The following table brings together 11 films with (010) faces, with minimum direct gap and ionisation energy for each, as calculated with HSE06@PBE in the program GPAW 26.7.0. The crystal structures used here had previously been brought to equilibrium with r2SCAN.

```
crystal	crystal structure	film	minimum direct gap (eV)	ionisation energy (eV)
Ba3P4(010)	Fdd2	4.6 Å	1.78	3.10
GaIn3P4(010)	Cm	10.2 Å	2.03	5.70
BaCl2(010)	Pnma	9.4 Å	6.28	7.66
AlGa2As3(010)	Cmc2_1	6.9 Å	2.11	5.50
Ge2TeSe(010)	Cm	10.1 Å	1.39	5.13
In2O3(010)	Pbcn	5.5 Å	1.97	7.56
MgPbS2(010)	Pmmn	14.2 Å	2.23	4.96
GaAlN2(010)	Cm	7.9 Å	3.47	6.57
SiGe3(010)	Imm2	13.1 Å, H-capped	1.04	4.52
In3AsP2(010)	Imm2	12.6 Å	1.35	5.40
Si3Sn(010)	Fmm2	19.3 Å, H-capped	1.06	4.59
```

As a rule, crystals with a larger minimum direct gap here also have a higher ionisation energy, though the pattern is not without exceptions. The trend does not always hold. MgPbS2(010) has a larger minimum direct gap than In2O3(010) (2.23 eV against 1.97 eV), yet its ionisation energy is lower: 4.96 eV compared with 7.56 eV. Another counterexample comes from Ba3P4(010) and In3AsP2(010). Although Ba3P4(010) has a larger minimum direct gap (1.78 eV versus 1.35 eV), its ionisation energy is lower than that of In3AsP2(010), at 3.10 eV against 5.40 eV. The ionisation energy spans a range from 3.10 eV for Ba3P4(010) up to 7.66 eV for BaCl2(010).